Reading a table of point defects in crystals that contain gallium: density of states near the Fermi level, substitution energy and distance to the site's neighbours

For this exercise we take 7 point defects in crystals that contain gallium and tabulate their density of states near the Fermi level, substitution energy and distance to the site's neighbours. Every value was calculated with LDA, using VASP 6.6.1.

| crystal | crystal structure | defect | DOS within 0.4 eV of the Fermi level (states/eV per atom) | substitution energy (eV) | mean distance to neighbours (Å) |
|---|---|---|---|---|---|
| Al5GaPN5 | P3m1 | Hg-doped, cell of 36 atoms | 0.03 | 4.19 | 2.2439 |
| Ga3AsPN | P3m1 | Ge-doped, cell of 24 atoms | 0.14 | 1.46 | 2.3456 |
| Ga3As2N | P3m1 | Ge-doped, cell of 24 atoms | 0.14 | 0.92 | 2.3519 |
| Ga3Sb2As | P3m1 | Sn-doped, +3% biaxial strain in the (0001) plane, cell of 24 atoms | 0.15 | 0.62 | 2.5998 |
| Ga2InSbAs2 | P3m1 | Te-doped, cell of 24 atoms | 0.13 | 0.18 | 2.7058 |
| GaInSbAs | P3m1 | S-doped, cell of 36 atoms | 0.18 | -0.02 | 2.5881 |
| BaMg14Ga | Amm2 | Li-doped, cell of 32 atoms | 0.46 | -0.16 | 3.1529 |

The density of states near the Fermi level and the substitution energy broadly move in opposite directions: the crystals with a higher density of states near the Fermi level are, for the most part, those with a lower substitution energy. Compare Ge-doped Ga3AsPN with Te-doped Ga2InSbAs2: Ge-doped Ga3AsPN has the higher density of states near the Fermi level, 0.14 states/eV per atom as against 0.13 states/eV per atom, and yet its substitution energy (1.46 eV) is higher than that of Te-doped Ga2InSbAs2 (0.18 eV). No crystal in the table exceeds the density of states near the Fermi level of Li-doped BaMg14Ga, which is 0.46 states/eV per atom, and none falls below that of Hg-doped Al5GaPN5, which is 0.03 states/eV per atom.

Defect energies here refer to neutral defects, with atoms exchanged with the pure elements.